The table below lists the minimum direct gaps of 7 crystals of space group P-3m1 that contain selenium, calculated with PBE0@PBE in GPAW. All calculations start from structures that had already been relaxed with PBE+D3(BJ). The mean atomic mass needs no calculation, since the formula alone fixes it.

```
crystal   minimum direct gap (eV)  mean atomic mass (u)
In2SeS                       1.91                 85.17
Al2SeS                       3.79                 41.25
MoSeS                        2.74                 68.99
Ga2SeS                       2.72                 62.62
MoTeSe                       2.48                100.84
Sn5Se2S8                     2.60                 67.20
ZrHfSe4                      2.68                 97.60
```

As a rule, the mean atomic mass goes down as the minimum direct gap goes up, though not in every case. MoSeS and Ga2SeS go against this: MoSeS has a minimum direct gap of 2.74 eV and Ga2SeS one of 2.72 eV, but the mean atomic mass is 68.99 u for MoSeS and 62.62 u for Ga2SeS, so that of MoSeS is higher.